# Table of volume per atom and density for crystals that contain arsenic

Here we compare 15 crystals that contain arsenic. We calculate their volume per atom and density with PBEsol, using VASP. The mean atomic mass does not come from the calculations. It follows from the formula.

\begin{tabular}{lrrr}
\hline
crystal & volume per atom (Å³) & density (g/cm³) & mean atomic mass (u) \\
\hline
Al2InAsP2 (P3m1) & 22.822 & 3.707 & 50.9 \\
Sr2AsH (P4/mmm) & 25.544 & 4.082 & 62.8 \\
Al3CuAs2Se2 (P-4m2) & 22.128 & 4.242 & 56.5 \\
AlIn3As2P2 (Amm2) & 25.388 & 4.768 & 72.9 \\
AlIn3As2P2 (Pmm2) & 25.340 & 4.777 & 72.9 \\
GaInAsP (P3m1) & 24.018 & 5.020 & 72.6 \\
CdSiAs2 (I-42d) & 23.783 & 5.068 & 72.6 \\
In8As5P3 (Amm2) & 27.154 & 5.298 & 86.6 \\
Cd2Ge2As3P (C2) & 24.293 & 5.347 & 78.2 \\
Ga6Sb5As (P3m1) & 27.614 & 5.523 & 91.8 \\
In5Sb4As (R3m) & 33.351 & 5.656 & 113.6 \\
In4Sb3As (Cm) & 32.961 & 5.664 & 112.4 \\
Al2TlAsC (P4mm) & 20.174 & 5.684 & 69.1 \\
AlInBiAs (Pmm2) & 29.808 & 5.929 & 106.4 \\
MnRuAs (P-62m) & 14.245 & 8.973 & 77.0 \\
\hline
\end{tabular}

We find the largest volume per atom for In5Sb4As, at 33.351 Å³, and the smallest volume per atom for MnRuAs, at 14.245 Å³. Crystals with a larger volume per atom mostly have a higher mean atomic mass as well. The tendency fails for Sr2AsH against MnRuAs: the volume per atom of Sr2AsH is larger (25.544 Å³ versus 14.245 Å³), and still its mean atomic mass is lower (62.8 u versus 77.0 u). On average, the volume per atom is 31.309 Å³ for the 3 crystals that contain antimony and 23.725 Å³ for the others.